Calculations with PBEsol in VASP gave Young's moduli for 14 crystals that contain hafnium. The results are listed below. Unlike the other values, the mean atomic mass is fixed by the formula.

| crystal | structure | mean atomic mass (u) | Young's modulus (GPa) |
|---|---|---|---|
| HfVF6 | Fm-3m | 42.9 | 96 |
| HfTi2VN4 | Pmm2 | 47.6 | 392 |
| Hf3GeO8 | R-3 | 61.3 | 271 |
| HfS2 | P2_1/c | 80.9 | 111 |
| Hf2GeSnO8 | Cmm2 | 56.4 | 271 |
| ZrHfCN | P3m1 | 73.9 | 388 |
| HfSn2O6 | I4/mmm | 56.9 | 188 |
| Zr2HfN3 | P-3m1 | 67.2 | 413 |
| HfTiNi2Sn2 | P-4m2 | 96.9 | 198 |
| HfTiSi2S8 | I-4m2 | 44.9 | 119 |
| HfCoBi | half-Heusler | 148.8 | 184 |
| HfGeO4 | I-4m2 | 52.5 | 163 |
| HfTi3C4 | Pm-3m | 46.3 | 449 |
| HfNiSi | Pnma | 88.4 | 280 |

The Young's modulus is highest for HfTi3C4 (449 GPa) and lowest for HfVF6 (96 GPa). Here the mean atomic mass says little about the Young's modulus. No clear trend is seen.

These calculations do not show whether all of these crystals can be made. Some exist only on paper.